# Crystals of space group P4/nmm: densities of states near the Fermi level

We calculated the densities of states near the Fermi level of 8 crystals of space group P4/nmm with r2SCAN, using VASP. The results are listed below. The geometries used here come from earlier relaxations with PBEsol. The mean atomic mass was obtained from the formula and is not an output of the runs.

```json
[
  {"crystal": "ZrS", "DOS within 0.2 eV of the Fermi level (states/eV per atom)": 0.55, "mean atomic mass (u)": 61.64},
  {"crystal": "YCuAsP", "DOS within 0.2 eV of the Fermi level (states/eV per atom)": 0.15, "mean atomic mass (u)": 64.59},
  {"crystal": "SrNi2As2", "DOS within 0.2 eV of the Fermi level (states/eV per atom)": 0.62, "mean atomic mass (u)": 70.97},
  {"crystal": "LaPd2Sb2", "DOS within 0.2 eV of the Fermi level (states/eV per atom)": 0.33, "mean atomic mass (u)": 119.05},
  {"crystal": "SrPd2As2", "DOS within 0.2 eV of the Fermi level (states/eV per atom)": 0.47, "mean atomic mass (u)": 90.06},
  {"crystal": "LaTiGe", "DOS within 0.2 eV of the Fermi level (states/eV per atom)": 0.82, "mean atomic mass (u)": 86.47},
  {"crystal": "Ag2PdSn", "DOS within 0.2 eV of the Fermi level (states/eV per atom)": 0.33, "mean atomic mass (u)": 110.22},
  {"crystal": "SrPt2As2", "DOS within 0.2 eV of the Fermi level (states/eV per atom)": 0.55, "mean atomic mass (u)": 125.52}
]
```

The density of states near the Fermi level does not follow the mean atomic mass in any clear way here. The density of states near the Fermi level is highest for LaTiGe, at 0.82 states/eV per atom, and lowest for YCuAsP, at 0.15 states/eV per atom.